**Computed surface energy and band gap for a set of films that contain gallium**

With the unnamed code, the surface energy and band gap were computed at the PBE level for 10 films that contain gallium, which are collected in the following table.

| crystal | crystal structure | film | surface energy (J/m²) | band gap (eV) |
|---|---|---|---|---|
| GaInAs2(11-20) | R3m | 4.2 Å | 0.363 | 1.5 |
| GaAs(10-10) | wurtzite | 7.0 Å | 0.465 | 1.1 |
| AlGaPN(11-20) | R3m | 5.2 Å | 0.620 | 0.0 |
| Al5GaAs6(10-10) | P31m | 18.2 Å | 0.648 | 1.3 |
| Ca3Al2GaSb(100) | Imm2 | 4.3 Å | 0.707 | 0.0 |
| Li2Ga4PtRh(10-10) | R-3m | 3.8 Å | 0.926 | 0.0 |
| Ga2CO(11-20) | P3m1 | 10.0 Å | 1.014 | 0.0 |
| LuGaO3(11-20) | R3c | 8.1 Å | 1.033 | 2.4 |
| AlGa4InN6(010) | Cm | 9.8 Å | 1.529 | 1.6 |
| Ga3AlN4(010) | C2/m | 6.0 Å | 1.777 | 0.0 |

Of all entries, Ga3AlN4(010) has the highest surface energy, at 1.777 J/m², and GaInAs2(11-20) the lowest, at 0.363 J/m². The surface energy and the band gap appear to be unrelated for the crystals listed here. The average surface energy differs between the 3 crystals that contain arsenic (0.492 J/m²) and the rest of the table (1.087 J/m²).